For 6 point defects in crystals that contain barium, the density of states near the Fermi level and distance to the site's neighbours were calculated with PBE, using SIESTA 5.4.2, and are listed below.

| crystal | crystal structure | defect | DOS within 0.4 eV of the Fermi level (states/eV per atom) | mean distance to neighbours (Å) |
|---|---|---|---|---|
| BaHfGe2Cl | Cc | 12.5% Sn | 0.41 | 2.8951 |
| BaAl2In2 | Imm2 | 10% Si | 0.33 | 2.7963 |
| BaMg4Si3 | P4/mmm | 16.7% Ge | 0.17 | 2.5338 |
| Ba2ZrNbO6 | P4/mmm | 8.33% Cl | 0.27 | 2.5115 |
| BaSrNb2O6 | P4/mmm | 16.7% N | 0.20 | 2.0205 |
| Ba2NbFeO6 | P4/mmm | 8.33% N | 0.19 | 1.9751 |

In most cases, a higher density of states near the Fermi level goes with a larger distance to the site's neighbours. The tendency does not hold for BaSrNb2O6 with 16.7% N compared with BaMg4Si3 with 16.7% Ge. Although the density of states near the Fermi level of BaSrNb2O6 with 16.7% N is higher, at 0.20 states/eV per atom against 0.17 states/eV per atom, its distance to the site's neighbours of 2.0205 Å is smaller than the 2.5338 Å of BaMg4Si3 with 16.7% Ge. Of all entries, BaHfGe2Cl with 12.5% Sn has the largest distance to the site's neighbours (2.8951 Å) and Ba2NbFeO6 with 8.33% N the smallest distance to the site's neighbours (1.9751 Å).